For 9 crystals that contain manganese I have computed the net spin moments per atom with PBE, using SIESTA 5.4.2. The results are collected in the table below. I have included the mean atomic mass for reference. It is taken from the formula, not computed.

```
crystal             mean atomic mass (u)  net moment per atom (μB)
La2MnFeSn2 (P-4m2)                 104.3                       1.0
SrCaMn2Bi4 (P4mm)                  134.2                       1.0
Mn4ZnO8 (C2/m)                      31.8                       0.1
Mn6Zn2BN (P4/mmm)                   48.5                       1.4
Mn2Hg2SeS3 (R3m)                    85.8                       1.2
MnCoNi3Pt3 (P-4m2)                 109.4                       1.1
MnCoPdPt (Pmmm)                    103.8                       0.0
Mn3AgN (P-4m2)                      57.3                       0.0
La2MnCoSn2 (P-4m2)                 104.9                       0.8
```

The mean atomic mass hardly distinguishes MnCoPdPt from La2MnCoSn2, being 103.8 u and 104.9 u respectively. Their net spin moment per atom does: 0.0 μB for MnCoPdPt, 0.8 μB for La2MnCoSn2. Between mean atomic mass and net spin moment per atom the table shows no evident connection.